# Phosphorus-doped crystals: calculated maximum gap near the Fermi level, substitution energy and change in volume per atom

This table collects PBEsol results for the maximum gap near the Fermi level, substitution energy and change in volume per atom of 11 phosphorus-doped crystals. I performed the calculations with the unnamed code.

| crystal | crystal structure | defect | max. gap near the Fermi level (eV) | substitution energy (eV) | change in volume (%) |
|---|---|---|---|---|---|
| ZnGeO3 | Pnma | P-doped, cell of 40 atoms | 0.251 | 6.2 | 4.322 |
| Si3Ge | P-4m2 | P-doped, cell of 32 atoms | 0.274 | 0.2 | -0.843 |
| CuPb2TeO6 | I4/m | P-doped, cell of 50 atoms | 0.333 | 4.0 | 4.258 |
| Si2Ge | P3m1 | P-doped, cell of 54 atoms | 0.390 | 0.2 | -0.481 |
| Sr2Ca2BiSbO | I4mm | P-doped, cell of 35 atoms | 0.724 | -0.3 | -1.920 |
| VTlO3 | Pbcm | P-doped, cell of 40 atoms | 0.951 | 4.6 | 2.091 |
| AlSb | zinc blende | P-doped, cell of 32 atoms | 1.058 | -0.6 | -2.198 |
| KLuS2 | C2/m | P-doped, −1.5% biaxial strain in the (10-10) plane, cell of 36 atoms | 1.571 | 3.4 | 0.401 |
| MgMoO4 | C2/m | P-doped, cell of 48 atoms | 1.606 | 7.3 | 4.518 |
| BiVO4 | I4_1/a | P-doped, cell of 24 atoms | 1.650 | 0.8 | 0.719 |
| YCuO2 | R-3m | P-doped, cell of 52 atoms | 1.823 | 5.9 | 1.503 |

No consistent trend links the maximum gap near the Fermi level to the substitution energy among these crystals. Defect energies are given for neutral defects, with atoms exchanged with the pure elements.